Volume per atom, minimum optical phonon frequency and formation energy for crystals of space group C2/m

For this exercise, 10 crystals of space group C2/m were calculated with SevenNet-l3i5 in SevenNet 0.13.0, and the table gives their volume per atom, minimum optical phonon frequency and formation energy.

```json
[
  {"crystal": "Cu2AgIr", "volume per atom (Å³)": 14.235, "min. optical phonon at Γ (cm⁻¹)": 83.1, "formation energy (eV/atom)": 0.2713},
  {"crystal": "Li2Au3H6", "volume per atom (Å³)": 12.572, "min. optical phonon at Γ (cm⁻¹)": -194.8, "formation energy (eV/atom)": 0.0015},
  {"crystal": "Ni3Bi4", "volume per atom (Å³)": 21.157, "min. optical phonon at Γ (cm⁻¹)": 56.0, "formation energy (eV/atom)": -0.0080},
  {"crystal": "Fe2Ni5", "volume per atom (Å³)": 10.982, "min. optical phonon at Γ (cm⁻¹)": 118.0, "formation energy (eV/atom)": -0.0776},
  {"crystal": "BaAl2Ga2", "volume per atom (Å³)": 23.430, "min. optical phonon at Γ (cm⁻¹)": 42.9, "formation energy (eV/atom)": -0.3794},
  {"crystal": "Pb7Se2S5", "volume per atom (Å³)": 27.936, "min. optical phonon at Γ (cm⁻¹)": 15.5, "formation energy (eV/atom)": -0.5465},
  {"crystal": "Li7InO4", "volume per atom (Å³)": 13.280, "min. optical phonon at Γ (cm⁻¹)": -100.8, "formation energy (eV/atom)": -1.3878},
  {"crystal": "ScIn2Cu3O6", "volume per atom (Å³)": 13.809, "min. optical phonon at Γ (cm⁻¹)": 60.6, "formation energy (eV/atom)": -1.5510},
  {"crystal": "Li2CdGeO4", "volume per atom (Å³)": 10.781, "min. optical phonon at Γ (cm⁻¹)": 97.8, "formation energy (eV/atom)": -1.6397},
  {"crystal": "Y5ScTa2O14", "volume per atom (Å³)": 13.233, "min. optical phonon at Γ (cm⁻¹)": -184.5, "formation energy (eV/atom)": -3.3207}
]
```

Comparing the volume per atom and the formation energy column, we find no clear trend between them. An almost equal volume per atom does not guarantee a similar formation energy. Fe2Ni5 and Li2CdGeO4 have volumes per atom of 10.982 Å³ and 10.781 Å³, yet formation energies of -0.0776 eV/atom and -1.6397 eV/atom. When you meet a negative number among the phonon frequencies in the table, read it as an imaginary frequency. The structure in this form is then not stable.